The table lists the defect formation energy and maximum shift of a host atom of 10 point defects in crystals that contain silicon, all calculated with PBEsol in GPAW.

```
crystal      crystal structure                                                                                    defect  defect formation energy (eV)  max. shift of a host atom (Å)
LaAlSi                  I4_1md                                                       Al-on-La antisite, cell of 30 atoms                           3.9                          1.583
Si3Ge3N8                    R3                                                          N interstitial, cell of 29 atoms                           3.5                          0.715
SiGe                      P3m1                                                         Ge interstitial, cell of 33 atoms                           3.1                          0.215
Si4Ge5Sn                   R3m                                                Si vacancy (site 2 of 4), cell of 29 atoms                           2.5                          0.425
Si3Ge5                    P3m1                                                Si vacancy (site 3 of 3), cell of 31 atoms                           2.3                          0.377
Si14GePb                 P-42m                                                         Ge interstitial, cell of 33 atoms                           2.2                          1.131
Ta2W2Si5Ge3                 Pm                                         Ge-on-Si antisite (site 4 of 5), cell of 24 atoms                           0.5                          0.028
SiGe7                     Cmm2  Si-on-Ge antisite (site 2 of 4), −1% biaxial strain in the (110) plane, cell of 32 atoms                           0.0                          0.041
Si3Ge2Sn                  P3m1                                                       Ge-on-Sn antisite, cell of 24 atoms                          -0.3                          0.139
Ti3Co3SiGe2                P-6                               Si-on-Ge antisite (next to 6 Co and 3 Ti), cell of 27 atoms                          -0.7                          0.050
```

No crystal in the table exceeds the defect formation energy of the Al-on-La antisite in LaAlSi, and none falls below that of the Si-on-Ge antisite in Ti3Co3SiGe2. As the maximum shift of a host atom grows, the defect formation energy tends to grow with it, though not in every case. Compare the Ge interstitial in Si14GePb and the Ge interstitial in SiGe: the maximum shift of a host atom is 1.131 Å for the Ge interstitial in Si14GePb and 0.215 Å for the Ge interstitial in SiGe, while the defect formation energy is 2.2 eV and 3.1 eV. Against the tendency, the defect formation energy of the Ge interstitial in Si14GePb is lower. The Ge-on-Sn antisite in Si3Ge2Sn and the Ge-on-Si antisite in Ta2W2Si5Ge3 do not follow the tendency either. The Ge-on-Sn antisite in Si3Ge2Sn reaches the larger maximum shift of a host atom of the two (0.139 Å against 0.028 Å), yet its defect formation energy (-0.3 eV) is lower than that of the Ge-on-Si antisite in Ta2W2Si5Ge3 (0.5 eV). Each defect is neutral, and its energy assumes atoms are exchanged with the pure elements.